Entropy at 298 K, Grüneisen parameter and longitudinal speed of sound for crystals of space group Cmcm that contain oxygen

The entropy at 298 K, Grüneisen parameter and longitudinal speed of sound given below for 6 crystals of space group Cmcm that contain oxygen were obtained from r2SCAN calculations performed with VASP.

| crystal | entropy at 298 K (J/(K·mol of atoms)) | Grüneisen parameter at 300 K | longitudinal speed of sound (km/s) |
|---|---|---|---|
| VAlO4 | 13.55 | 0.746 | 7.794 |
| MgSO4 | 14.24 | 1.114 | 7.177 |
| VGaO4 | 16.40 | 0.766 | 6.649 |
| ScVO4 | 17.38 | 0.551 | 6.899 |
| VInO4 | 19.03 | 0.506 | 5.646 |
| CdSO4 | 20.36 | 0.480 | 4.844 |

The values of longitudinal speed of sound span the interval between 4.844 km/s, for CdSO4, and 7.794 km/s, for VAlO4. The entropy at 298 K and the longitudinal speed of sound are inversely correlated in this set: a higher entropy at 298 K is mostly accompanied by a lower longitudinal speed of sound. ScVO4 and VGaO4 provide a counterexample. The entropy at 298 K of ScVO4 is higher (17.38 J/(K·mol of atoms) against 16.40 J/(K·mol of atoms)), but the longitudinal speed of sound of ScVO4 is higher (6.899 km/s against 6.649 km/s). The values VAlO4 7.794 km/s, VGaO4 6.649 km/s, VInO4 5.646 km/s show a monotonic decrease in the longitudinal speed of sound as the varying element descends its group.